# The maximum gap near the Fermi level and distance to the site's neighbours of point defects in crystals that contain germanium

The table below lists the maximum gap near the Fermi level and distance to the site's neighbours of 8 point defects in crystals that contain germanium, all of which I calculated with PBEsol in GPAW 26.7.0.

| crystal | crystal structure | defect | max. gap near the Fermi level (eV) | mean distance to neighbours (Å) |
|---|---|---|---|---|
| Ge2SiN4 | Pm | Sb-doped, cell of 28 atoms | 1.458 | 2.03 |
| K3LiGe4 | Pnma | Ba-doped, cell of 32 atoms | 1.065 | 3.83 |
| GeO2 | P3_221 | 11.1% Al | 3.122 | 1.77 |
| SiGeSn2O8 | Immm | 12.5% Bi | 0.667 | 2.15 |
| SiGeO4 | Cmmm | 6.25% N, +1% biaxial strain in the (001) plane | 1.758 | 1.87 |
| Ge2TeSe | – | 11.1% Br, sheet | 0.660 | 2.97 |
| Ti4Pt4SiGe3 | Amm2 | Sc-doped, cell of 24 atoms | 0.765 | 2.62 |
| GeSnO4 | Cmmm | Hf-doped, cell of 24 atoms | 1.309 | 2.07 |

The maximum gap near the Fermi level ranges from 0.660 eV for Ge2TeSe with 11.1% Br to 3.122 eV for GeO2 with 11.1% Al. In general I found that a larger distance to the site's neighbours goes together with a smaller maximum gap near the Fermi level, but not in every case. For Ba-doped K3LiGe4 and SiGeSn2O8 with 12.5% Bi, the relation is reversed. The distance to the site's neighbours of Ba-doped K3LiGe4 is larger (3.83 Å against 2.15 Å), but its maximum gap near the Fermi level is larger (1.065 eV against 0.667 eV).